**Minimum direct gap, electron affinity and ionisation energy of films with (100) faces**

We calculated the minimum direct gap, electron affinity and ionisation energy of 10 films with (100) faces with LDA, using CP2K 2026.2, and list them in the table. The calculations use crystal structures that had already been relaxed with another method, PBEsol.

| crystal | crystal structure | film | minimum direct gap (eV) | electron affinity (eV) | ionisation energy (eV) |
|---|---|---|---|---|---|
| Ga3Bi2P(100) | Imm2 | 8.5 Å | 0.73 | 4.059 | 4.6 |
| In3SbP2(100) | I-4m2 | 4.3 Å | 0.96 | 3.962 | 4.9 |
| InAlN2(100) | Pmn2_1 | 8.2 Å | 1.15 | 4.576 | 5.7 |
| Cs2S3(100) | Cmc2_1 | 7.6 Å | 1.56 | 2.709 | 4.3 |
| GeO2(100) | Pbcn | 8.7 Å | 1.77 | 7.040 | 8.7 |
| TiO2(100) | P4_2/mnm | 6.9 Å | 2.03 | 6.045 | 8.1 |
| Al4GaP5(100) | Imm2 | 3.9 Å | 2.19 | 3.977 | 6.1 |
| GaAlN2(100) | P-4m2 | 14.1 Å | 2.30 | 3.867 | 5.9 |
| TiGeO4(100) | Cmmm | 6.4 Å | 2.49 | 5.595 | 8.1 |
| SiGeO4(100) | Cmmm | 12.1 Å | 2.64 | 5.803 | 8.4 |

The ionisation energy and the minimum direct gap largely go together: a higher ionisation energy usually comes with a larger minimum direct gap. One exception is GeO2(100), which has a higher ionisation energy than GaAlN2(100) (8.7 eV against 5.9 eV) but a smaller minimum direct gap (1.77 eV against 2.30 eV). In3SbP2(100) and Cs2S3(100) also go against the tendency. With 4.9 eV for In3SbP2(100) and 4.3 eV for Cs2S3(100), In3SbP2(100) has the higher ionisation energy, and yet its minimum direct gap of 0.96 eV is smaller than that of Cs2S3(100) at 1.56 eV. The 4 crystals that contain oxygen have a mean minimum direct gap of 2.23 eV, against 1.48 eV for the others.